## Computed lattice parameter c and lattice parameter b across crystals of space group P2/m that contain phosphorus

Calculations with PET-MAD-S 1.6 in UPET 0.3.1 gave the lattice parameter c and lattice parameter b shown here. The set covers 6 crystals of space group P2/m that contain phosphorus. The mean atomic mass is not a calculated result. It follows from the formula.

```
crystal,c (Å),mean atomic mass (u),b (Å)
AlSbP2F2,5.70,41,4.1138
AlSbP2Cl2,7.14,47,3.9201
NaLaZn4P4,6.97,55,4.0569
CaZn2AsP,6.21,55,3.8929
AlSbP2Br2,7.82,62,3.9068
NaLaCd4P4,7.47,74,4.3294
```

In most cases, where the lattice parameter c is larger, the mean atomic mass is higher. Compare AlSbP2Cl2 and CaZn2AsP. AlSbP2Cl2 has the larger lattice parameter c, 7.14 Å against 6.21 Å. Its mean atomic mass, 47 u, is still lower than the 55 u of CaZn2AsP.

AlSbP2F2 5.70 Å, AlSbP2Cl2 7.14 Å, AlSbP2Br2 7.82 Å. Here one element moves down its group, and the lattice parameter c rises each time. The lattice parameter c is largest for AlSbP2Br2 and smallest for AlSbP2F2. The two values are 7.82 Å and 5.70 Å. Not every crystal here is known to be makeable. Some exist only on paper. These calculations do not settle that question.